We calculated the band gap, density and mean nearest-neighbour distance for 6 crystals that contain cadmium and collected the results in the table below. The method was r2SCAN, and the program was the unnamed code. The column with the mean atomic mass was taken from the formulas, not from the calculations.

```
crystal             band gap (eV)  mean atomic mass (u)  density (g/cm³)  mean nearest-neighbour distance (Å)
CdGeAsP (R3m)                0.00                  72.7              4.9                                2.447
Mg2CdHgTe4 (P3m1)            0.96                 109.0              5.2                                2.818
CdSiN2 (Pna2_1)              1.99                  42.1              5.9                                1.871
MgCd4O5 (Cm)                 0.55                  55.4              6.0                                2.103
NbCd3 (Cu3Au type)           0.00                 107.5              9.2                                3.020
In2CdAg5 (I4/mmm)            0.00                 110.2              9.7                                2.958
```

When we sorted the crystals by mean nearest-neighbour distance, the band gap mostly went the other way: where the mean nearest-neighbour distance was larger, the band gap was usually smaller. Not all crystals followed this. Compared with CdGeAsP, Mg2CdHgTe4 had a larger mean nearest-neighbour distance, 2.818 Å against 2.447 Å, and still a larger band gap, 0.96 eV against 0.00 eV.